### Outward shift of the neighbours, defect formation energy and maximum shift of a host atom for a set of point defects in crystals that contain niobium

For 13 point defects in crystals that contain niobium I computed outward shift of the neighbours, defect formation energy and maximum shift of a host atom at the SevenNet-0 level in SevenNet. The table gives the values.

| crystal | crystal structure | defect | mean outward shift of neighbours (Å) | defect formation energy (eV) | max. shift of a host atom (Å) |
|---|---|---|---|---|---|
| NbMo2 | CdI2 type | Mo-on-Nb antisite, cell of 27 atoms | −0.04 | −0.1 | 0.05 |
| Ta2Nb3N5 | P-6m2 | Nb-on-Ta antisite, cell of 40 atoms | 0.02 | 0.0 | 0.02 |
| NbH2 | fluorite | Nb vacancy, cell of 23 atoms | −0.05 | 1.3 | 0.05 |
| NbS2 | – | Nb vacancy, sheet, cell of 35 atoms | 0.09 | 1.4 | 0.11 |
| Zr2Nb3CN4 | Cm | Nb-on-Zr antisite (next to 6 N), cell of 30 atoms | 0.02 | 1.7 | 0.08 |
| Ti2NbSi2 | P4/mbm | Nb vacancy, cell of 29 atoms | 0.01 | 2.3 | 0.15 |
| TaNbN2 | P31m | Nb vacancy (6-fold site), cell of 35 atoms | 0.05 | 2.6 | 0.14 |
| TaNb6P7 | P-6m2 | P vacancy (site 4 of 4), cell of 41 atoms | 0.00 | 2.8 | 0.04 |
| YNbO4 | P2/c | Y-on-Nb antisite, cell of 24 atoms | 0.25 | 3.0 | 0.32 |
| TaNb4N5 | P-6m2 | N vacancy (site 2 of 3), cell of 39 atoms | 0.02 | 3.3 | 0.03 |
| TaNbAl2Pb4O12 | I4/mmm | O vacancy (next to 1 Al and 1 Nb), cell of 39 atoms | 0.25 | 4.2 | 0.27 |
| Zr3NbO8 | Pmm2 | O vacancy (site 2 of 6), cell of 23 atoms | 0.17 | 5.6 | 0.36 |
| Y2TaNbO8 | C2 | O vacancy (site 4 of 4), cell of 23 atoms | 0.07 | 6.1 | 0.15 |

The largest maximum shift of a host atom in the table belongs to the O vacancy in Zr3NbO8 (0.36 Å), the smallest to the Nb-on-Ta antisite in Ta2Nb3N5 (0.02 Å). Sorting by maximum shift of a host atom shows a tendency: the crystals with a larger maximum shift of a host atom mostly have a larger outward shift of the neighbours. This does not hold for the Mo-on-Nb antisite in NbMo2 and the Nb-on-Ta antisite in Ta2Nb3N5. Although the Mo-on-Nb antisite in NbMo2 has the larger maximum shift of a host atom (0.05 Å against 0.02 Å), its outward shift of the neighbours of −0.04 Å is smaller than that of the Nb-on-Ta antisite in Ta2Nb3N5, 0.02 Å. I also find the tendency broken by the Nb vacancy in NbH2 and the N vacancy in TaNb4N5. The maximum shift of a host atom of the Nb vacancy in NbH2 is larger, 0.05 Å compared with 0.03 Å, but its outward shift of the neighbours of −0.05 Å is smaller than the 0.02 Å of the N vacancy in TaNb4N5. I separated the 4 crystals that contain oxygen from the rest. Their mean maximum shift of a host atom is 0.28 Å, that of the rest 0.07 Å.

All defects are taken as neutral. Their energies refer to atoms exchanged with the pure elements.